# Computed minimum direct gap and mean nearest-neighbour distance for a set of crystals of space group Pna2_1

In this example, 13 crystals of space group Pna2_1 are compared. Their minimum direct gap and mean nearest-neighbour distance were calculated with r2SCAN, using VASP. Unlike the other values, the mean atomic mass is not a calculated result. It is taken from the formula.

| crystal | minimum direct gap (eV) | mean nearest-neighbour distance (Å) | mean atomic mass (u) |
|---|---|---|---|
| LiAlO2 | 6.07 | 1.8132 | 16.48 |
| MgSiN2 | 5.22 | 1.8212 | 20.10 |
| ZnSiN2 | 4.19 | 1.8126 | 30.37 |
| LiGaO2 | 3.92 | 1.8802 | 27.17 |
| MgZnO2 | 2.71 | 1.9641 | 30.42 |
| ZnGeN2 | 2.30 | 1.9001 | 41.51 |
| CdP2 | 1.95 | 2.2952 | 58.12 |
| MgGeP2 | 1.93 | 2.3704 | 39.72 |
| AlAgO2 | 1.46 | 1.9040 | 41.71 |
| MgGeAs2 | 1.27 | 2.4688 | 61.69 |
| CdAs2 | 1.23 | 2.4844 | 87.42 |
| GaInN2 | 0.98 | 2.0011 | 53.14 |
| CdSb2 | 0.89 | 2.8104 | 118.64 |

For LiAlO2, the minimum direct gap is largest in the table, at 6.07 eV. For CdSb2, it is smallest, at 0.89 eV. It can be seen that minimum direct gap and mean atomic mass mostly run in opposite directions: the crystals with a larger minimum direct gap usually have a lower mean atomic mass. An exception to this tendency is formed by CdP2 and AlAgO2. The minimum direct gap of CdP2 is larger (1.95 eV against 1.46 eV), yet its mean atomic mass (58.12 u) is higher than that of AlAgO2 (41.71 u). The series CdP2 1.95 eV, CdAs2 1.23 eV, CdSb2 0.89 eV shows what happens when one element is moved down its group of the periodic table: the minimum direct gap decreases at every step.